# Calculated values: electron affinity, mean nearest-neighbour distance, minimum direct gap and ionisation energy of films with (001) faces that contain nitrogen

Listed here are 7 films with (001) faces that contain nitrogen together with their electron affinity, mean nearest-neighbour distance, minimum direct gap and ionisation energy. All values were obtained from r2SCAN calculations carried out in the unnamed plane-wave code.

```
crystal	crystal structure	film	electron affinity (eV)	mean nearest-neighbour distance (Å)	minimum direct gap (eV)	ionisation energy (eV)
GeN2(001)	Pa-3	4.7 Å	3.79	1.616	2.051	5.3
Ca2VN3(001)	C2/c	5.7 Å	2.51	1.953	1.865	4.4
Ca2PN3(001)	Cmce	5.6 Å	1.58	1.857	2.615	4.2
ScN(001)	rock salt	6.8 Å	3.08	2.194	0.542	3.6
YSc2N3(001)	Cmcm	11.7 Å	2.87	2.214	0.535	3.4
Sr10N5Cl2F3(001)	–	13 Å, Cl at the surface	1.78	2.572	1.498	3.3
Sr2NF(001)	Fd-3m	7.9 Å	1.41	2.547	1.084	2.5
```

The largest mean nearest-neighbour distance belongs to Sr10N5Cl2F3(001) (2.572 Å), the smallest to GeN2(001) (1.616 Å). A higher ionisation energy tends to go with a smaller mean nearest-neighbour distance, although the relation is not strict. Compared with Ca2PN3(001), Ca2VN3(001) has a higher ionisation energy (4.4 eV versus 4.2 eV) but a larger mean nearest-neighbour distance (1.953 Å versus 1.857 Å), contrary to the general pattern.